Unnamed-code calculations at the HSE06 level provide the surface energy, minimum direct gap and mean nearest-neighbour distance listed here for 8 films with (101) faces that contain oxygen.

| crystal | crystal structure | film | surface energy (J/m²) | minimum direct gap (eV) | mean nearest-neighbour distance (Å) |
|---|---|---|---|---|---|
| BeO(101) | P4_2/mnm | 9.3 Å | 1.7 | 7.2 | 1.56 |
| SiO2(101) | P4_12_12 | 8.2 Å | 1.2 | 7.1 | 1.62 |
| HfO2(101) | P4_2/nmc | 8.8 Å | 1.2 | 6.1 | 2.07 |
| LaNbO4(101) | I4_1/a | 4.9 Å | 0.8 | 5.8 | 1.91 |
| YVO4(101) | I4_1/a | 4.6 Å | 0.6 | 5.3 | 1.78 |
| ScVO4(101) | I4_1/a | 4.4 Å | 0.4 | 5.1 | 1.74 |
| TiO2(101) | I4_1/amd | 10.5 Å | 0.6 | 4.6 | 1.85 |
| LaZnPO(101) | P4/nmm | 10.9 Å | 0.8 | 1.8 | 2.35 |

As a rule, a larger minimum direct gap goes with a higher surface energy in this table, though not in every case. YVO4(101) and LaZnPO(101) go against this tendency. The minimum direct gap of YVO4(101) is larger (5.3 eV against 1.8 eV), but its surface energy is lower (0.6 J/m² against 0.8 J/m²). The highest surface energy in the table belongs to BeO(101) (1.7 J/m²), the lowest to ScVO4(101) (0.4 J/m²).